Calculated formation energy, mean nearest-neighbour distance and density for crystals of space group P-3m1

All values of formation energy, mean nearest-neighbour distance and density in this table come from MACE-MPA-0 calculations performed with MACE on 14 crystals of space group P-3m1.

| crystal | formation energy (eV/atom) | mean nearest-neighbour distance (Å) | density (g/cm³) |
|---|---|---|---|
| La3Ti2AlO9 | -3.37 | 2.09 | 6.349 |
| YAl2InO6 | -2.88 | 1.95 | 5.028 |
| Ti3NO2 | -2.31 | 2.12 | 5.355 |
| NaAlGaAgO4 | -1.87 | 2.02 | 5.016 |
| ZnAg2SnO4 | -0.88 | 2.09 | 6.630 |
| SrMn2P2 | -0.67 | 2.42 | 4.708 |
| Sr2NbSbTe6 | -0.65 | 3.01 | 5.548 |
| EuCd2As2 | -0.64 | 2.83 | 6.854 |
| MnMoP2 | -0.58 | 2.33 | 6.699 |
| Sn2PbS3 | -0.45 | 2.94 | 5.800 |
| CrWMo2N4 | -0.40 | 2.14 | 10.393 |
| CrWN2 | -0.35 | 2.09 | 11.848 |
| CuAu2Sn3 | -0.14 | 2.75 | 10.083 |
| Pd2Pt | -0.02 | 2.79 | 14.580 |

There is a general tendency for the density to be higher where the formation energy is higher. An exception is SrMn2P2: its formation energy (-0.67 eV/atom) is higher than that of La3Ti2AlO9 (-3.37 eV/atom), yet its density, 4.708 g/cm³, is lower than that of La3Ti2AlO9 (6.349 g/cm³). These calculations do not establish that all of the crystals can be made, and some of them exist only on paper.